### Calculated formation energy and mean nearest-neighbour distance: crystals of space group P-4m2

Calculated formation energy and mean nearest-neighbour distance of 12 crystals of space group P-4m2 are given below. Method: PET-OMAD-S. Program: UPET. The mean atomic mass is not a calculated result. It follows from the formula.

```
crystal    formation energy (eV/atom)  mean nearest-neighbour distance (Å)  mean atomic mass (u)
Ca4Te3Se                        -1.48                                2.947                 77.76
GeSnPb2                          0.22                                2.797                151.44
SiPb3                            0.38                                2.787                162.42
HfAlTlAs2                       -0.15                                2.718                111.94
SiSn3                            0.10                                2.672                 96.05
SiGe3                            0.01                                2.416                 61.49
GaAlP2                          -0.48                                2.361                 39.66
Zn3HgS4                         -0.66                                2.351                 65.62
Li2CuS2                         -0.82                                2.339                 28.31
In2PN                            0.03                                2.293                 68.66
Pt2BrN                           0.44                                2.161                121.02
ZrTaC2                          -0.20                                2.103                 74.05
```

The highest formation energy belongs to Pt2BrN, at 0.44 eV/atom. The lowest belongs to Ca4Te3Se, at -1.48 eV/atom. Formation energy and mean atomic mass tend to rise together: where formation energy is higher, mean atomic mass is mostly higher. One exception: SiGe3, with formation energy 0.01 eV/atom, has a mean atomic mass of 61.49 u, while Ca4Te3Se, with formation energy -1.48 eV/atom, has 77.76 u. So SiGe3 has the higher formation energy but its mean atomic mass is lower. A further exception is In2PN. Its formation energy of 0.03 eV/atom is higher than that of HfAlTlAs2 (-0.15 eV/atom), but its mean atomic mass of 68.66 u is lower than the 111.94 u of HfAlTlAs2. The mean formation energy is 0.16 eV/atom among the 3 crystals that contain silicon and -0.34 eV/atom among the others.